For 8 crystals of space group P-3m1, the elastic constant C33 and Young's modulus were calculated with PET-OMat-S, using UPET 0.3.1, and are listed in the table.

```
crystal,C33 (GPa),Young's modulus (GPa)
Ta2WC3,490,435
Cr2Si,265,182
TiAl2Ni3,284,157
Hf2V,190,110
NaIrS2,91,95
CaGa2H2,61,77
CaMg2Sb2,66,61
Mn3ZnTe4,49,33
```

The Young's modulus is highest for Ta2WC3 and lowest for Mn3ZnTe4, with values of 435 GPa and 33 GPa. Crystals with a higher elastic constant C33 tend to have a higher Young's modulus as well. Compare TiAl2Ni3 with Cr2Si: the elastic constant C33 is 284 GPa for TiAl2Ni3 and 265 GPa for Cr2Si, so TiAl2Ni3 has the higher elastic constant C33. Its Young's modulus, however, is lower, 157 GPa against 182 GPa.